Table of minimum direct gap and electron affinity for sheets that contain chlorine

Here are 11 sheets that contain chlorine. For each I give the minimum direct gap and electron affinity as I calculated them at the PBE0@PBE level with GPAW. All structures had been relaxed with PBE+D3(BJ) first, and I used them as they were.

```
crystal          form  minimum direct gap (eV)  electron affinity (eV)
NbS2Cl2  single layer                    3.279                     3.1
GaTeCl       3 layers                    3.713                     3.7
HfNCl        2 layers                    4.028                     3.2
LiBiCl4  single layer                    4.859                     3.9
CdCl2        2 layers                    5.806                     3.5
ZnCdCl4      2 layers                    6.034                     3.2
AlGaCl6  single layer                    6.149                     3.2
MgCdCl4      2 layers                    6.335                     3.0
MgZnCl4  single layer                    6.966                     2.5
AlCl3        3 layers                    7.546                     1.7
MgCl2        2 layers                    8.075                     1.5
```

I see a general trend: a larger electron affinity usually comes with a smaller minimum direct gap. One case that goes against this is CdCl2 and NbS2Cl2: CdCl2 has the larger electron affinity of the two (3.5 eV against 3.1 eV), yet its minimum direct gap of 5.806 eV is larger than the 3.279 eV of NbS2Cl2. Split by whether they contain magnesium, the crystals give mean minimum direct gaps of 7.125 eV (those 3) and 5.177 eV (the rest). Of all the crystals here, MgCl2 has the largest minimum direct gap, 8.075 eV, and NbS2Cl2 the smallest minimum direct gap, 3.279 eV.